I calculated the minimum direct gap and lattice parameter a of 13 crystals of space group Pmm2 with r2SCAN+D3(BJ), using the unnamed plane-wave code, and the table lists the results. I did not calculate the mean atomic mass: it follows from the formula alone.

```
crystal	minimum direct gap (eV)	mean atomic mass (u)	a (Å)
AlB3PN3	1.85	17	2.789
AlB3AsN3	1.14	22	2.830
GaB3AsN3	1.16	27	2.839
AlGa2BN4	2.75	29	3.016
WMo3S8	1.65	61	3.169
Hf3TiO8	3.26	59	3.516
AlGa2BP4	1.78	38	3.703
Zr3TiSe8	0.86	79	3.729
MgSn3O4	2.15	56	3.777
ZnSn3O4	1.95	61	3.781
MgSn5O6	1.83	59	3.783
Ta3SbO10	2.75	59	3.836
AlGa2BAs4	1.25	60	3.856
```

The largest minimum direct gap in the table belongs to Hf3TiO8 (3.26 eV), the smallest to Zr3TiSe8 (0.86 eV). In this table the lattice parameter a and the minimum direct gap show no clear relation. Among the crystals that contain arsenic, 3 in all, the minimum direct gap averages 1.18 eV. The remaining crystals average 2.08 eV.